**Crystals that contain carbon: density, shear modulus and bulk modulus**

We calculated density, shear modulus and bulk modulus for 14 crystals that contain carbon. The runs used PBEsol in VASP 6.6.1. Results are in the table. Note on the mass column: it is taken from the formula and was not calculated.

| crystal | structure | density (g/cm³) | mean atomic mass (u) | shear modulus (GPa) | bulk modulus (GPa) |
|---|---|---|---|---|---|
| Y3PbC | Pm-3m | 7.048 | 97.2 | 63.9 | 85 |
| Zr2HfC | P6_3/mmc | 8.653 | 93.2 | 77.1 | 130 |
| NbW3C4 | Pm-3m | 13.787 | 86.6 | 182.9 | 375 |
| ZrTaAlC | P-6m2 | 8.397 | 77.8 | 109.4 | 168 |
| Zr4CN | Cmmm | 6.678 | 65.2 | 92.1 | 176 |
| Zr3HfC4 | Pm-3m | 8.236 | 62.5 | 175.9 | 241 |
| Nb4C3N | Pm-3m | 8.048 | 52.7 | 208.6 | 325 |
| Ti2RuC | P6_3/mmc | 7.046 | 52.2 | 77.8 | 221 |
| VInC2 | R3m | 5.780 | 47.4 | 46.8 | 148 |
| SiGe2C5 | I-42m | 4.974 | 29.2 | 195.7 | 235 |
| Si7C | Pmm2 | 2.524 | 26.1 | 67.6 | 106 |
| SrCaC2O6 | R-3 | 3.122 | 24.8 | 26.8 | 74 |
| TiSi3C4 | R3m | 3.412 | 22.5 | 86.2 | 205 |
| BPC2 | P222_1 | 3.328 | 16.5 | 264.6 | 263 |

In most cases, a higher shear modulus goes with a higher bulk modulus. An exception: ZrTaAlC has a higher shear modulus than Ti2RuC (109.4 GPa, 77.8 GPa), but a lower bulk modulus (168 GPa, 221 GPa).